**Computed band gap and effective electron mass for crystals that contain aluminium**

The following table summarizes the band gap and effective electron mass of 9 crystals that contain aluminium, as calculated with CP2K at the LDA level. Prior to these calculations, all structures were relaxed at the r2SCAN level.

```
crystal,structure,band gap (eV),electron mass (mₑ)
LaAl2BiO6,I-42m,2.275,0.273
LaYAl2O6,R32,4.484,1.547
AlGaCu2O4,Imm2,1.365,0.543
Al5InN6,P3m1,1.542,0.401
Sc5AlN6,R32,0.546,0.426
YAl4Ga3N8,Cm,2.340,0.256
Mg3ScAl3In2O12,Cm,2.945,0.353
Na3AlP2,Ibam,1.265,0.200
AlN,wurtzite,4.346,0.319
```

When the effective electron mass is compared with the band gap, no clear pattern emerges. For the 4 crystals that contain oxygen, the effective electron mass averages 0.679 mₑ, against 0.320 mₑ for all other entries. The effective electron mass ranges from 0.200 mₑ for Na3AlP2 to 1.547 mₑ for LaYAl2O6.

Calculations of this kind do not establish whether all of these crystals can be made, and some of them exist only on paper.